For 20 films that contain cadmium, we calculated the electron affinity, ionisation energy and band gap with r2SCAN, using VASP. The results are collected in the table below. The crystal structures were relaxed beforehand with PBE, a different method from the one used for these values.

| crystal | crystal structure | film | electron affinity (eV) | ionisation energy (eV) | band gap (eV) |
|---|---|---|---|---|---|
| CdPdO2(110) | Pmna | 7.0 Å | 4.733 | 5.4 | 0.646 |
| CdSe(10-10) | wurtzite | 15.2 Å | 4.606 | 6.0 | 1.385 |
| CdS(110) | zinc blende | 18.7 Å | 4.516 | 6.3 | 1.741 |
| Cd5Te3S2(110) | – | 12 Å, S at the surface | 4.455 | 5.6 | 1.192 |
| CdSiAs2(110) | I-42d | 8.5 Å | 4.316 | 5.3 | 1.009 |
| Cd5Te3Se2(110) | – | 12 Å, Se at the surface | 4.308 | 5.7 | 1.369 |
| Cd3Se2S(100) | Imm2 | 8.6 Å | 4.276 | 6.1 | 1.835 |
| ZnCd2SeS2(11-20) | P3m1 | 8.3 Å | 4.103 | 6.2 | 2.104 |
| Cd3Hg2Te4Se(100) | I-4m2 | 7.0 Å | 4.087 | 5.3 | 1.258 |
| Cd2HgSeS2(11-20) | P3m1 | 4.3 Å | 3.976 | 6.0 | 2.036 |
| HgCdSe2(11-20) | P3m1 | 4.4 Å | 3.943 | 6.0 | 2.014 |
| CdTe(110) | zinc blende | 11.7 Å | 3.865 | 5.5 | 1.672 |
| Cd2TeSe(11-20) | P3m1 | 6.8 Å | 3.846 | 5.9 | 2.027 |
| Zn4CdSe5(11-20) | R3m | 6.2 Å | 3.782 | 6.0 | 2.197 |
| MgCdS2(11-20) | P3m1 | 8.2 Å | 3.694 | 6.6 | 2.933 |
| ZnCdTe2(11-20) | R3m | 9.0 Å | 3.622 | 5.6 | 1.944 |
| MgCd2Te3(11-20) | P3m1 | 9.3 Å | 3.612 | 5.8 | 2.149 |
| MgCdO2(110) | P4/mmm | 11.5 Å | 3.443 | 4.3 | 0.893 |
| CdSb(001) | Pbca | 4.4 Å | 3.428 | 4.7 | 1.228 |
| Mg5CdO6(100) | C2/m | 13.9 Å | 3.017 | 4.6 | 1.561 |

- The ionisation energy ranges from 4.3 eV for MgCdO2(110) to 6.6 eV for MgCdS2(11-20).
- As a rule, the band gap tends to be larger where the ionisation energy is higher.
- An example that does not fit is CdS(110), whose ionisation energy (6.3 eV) is higher than that of MgCd2Te3(11-20) (5.8 eV), although its band gap (1.741 eV) is smaller than that of MgCd2Te3(11-20) (2.149 eV).
- The tendency also fails for CdSe(10-10) and ZnCdTe2(11-20). Although the ionisation energy of CdSe(10-10) (6.0 eV) is higher than that of ZnCdTe2(11-20) (5.6 eV), the band gap of CdSe(10-10) (1.385 eV) is smaller than that of ZnCdTe2(11-20) (1.944 eV).